## Computed density and mean nearest-neighbour distance for crystals of space group R-3m

The table below lists the density and mean nearest-neighbour distance of 17 crystals of space group R-3m, all of which were calculated with LDA in VASP. As a rule, LDA yields slightly smaller volumes than measurement, which leads to slightly high densities.

| crystal | density (g/cm³) | mean nearest-neighbour distance (Å) |
|---|---|---|
| NaTiS2 | 3.317 | 2.51 |
| Sr2NCl | 4.319 | 2.69 |
| Mg3ZnO4 | 4.605 | 2.08 |
| Zr2HfWF12 | 4.886 | 2.01 |
| Sn2SeS3 | 4.914 | 2.58 |
| CoNi3Si8 | 5.042 | 2.29 |
| AlCu | 5.803 | 2.55 |
| As | 6.059 | 2.53 |
| NaMoO2 | 6.319 | 2.14 |
| NbCuN2 | 6.415 | 1.88 |
| AlGaAg2O4 | 7.042 | 1.97 |
| Ca2Pt3O8 | 7.924 | 2.05 |
| Nb6Zn7 | 8.797 | 2.56 |
| Hf2Al3Pd | 9.253 | 2.70 |
| Ti3TaCo12 | 9.915 | 2.47 |
| HfNbC2 | 10.696 | 2.25 |
| CeIr3 | 17.210 | 2.72 |

Across this table, the density and the mean nearest-neighbour distance show no clear relation to each other. Zr2HfWF12 and Sn2SeS3 have nearly the same density, 4.886 g/cm³ and 4.914 g/cm³, but clearly different values of mean nearest-neighbour distance, namely 2.01 Å and 2.58 Å. Within the table, CeIr3 has the largest mean nearest-neighbour distance, at 2.72 Å, while NbCuN2 has the smallest, at 1.88 Å.